## Volume per atom, effective electron mass, band gap and effective hole mass of crystals that contain strontium

This table lists volume per atom, effective electron mass, band gap and effective hole mass for 6 crystals that contain strontium, all calculated with PBE in CP2K.

\begin{tabular}{lrrrr}
\hline
crystal & volume per atom (Å³) & electron mass (mₑ) & band gap (eV) & hole mass (mₑ) \\
\hline
SrCaTi2O6 (Amm2) & 12.20 & 0.7 & 2.12 & 1.26 \\
Sr2PdTeO6 (I4/m) & 14.10 & 1.2 & 0.69 & 1.36 \\
SrCa2Zr2Nb2O12 (R-3m) & 14.21 & 0.6 & 2.13 & 1.41 \\
SrCa2F6 (P-3m1) & 14.97 & 0.5 & 6.83 & 2.63 \\
Sr2H3I (P-3m1) & 20.28 & 0.5 & 2.13 & 0.34 \\
Sr4TeSe3 (Pm-3m) & 33.32 & 0.4 & 2.40 & 0.37 \\
\hline
\end{tabular}

Effective electron mass and band gap mostly pull in opposite directions in this table. One exception is SrCa2F6 against Sr4TeSe3: SrCa2F6 has the larger effective electron mass (0.5 mₑ versus 0.4 mₑ), but its band gap is larger, 6.83 eV versus 2.40 eV. Take the 3 crystals that contain oxygen: mean band gap 1.65 eV. The others: mean band gap 3.79 eV.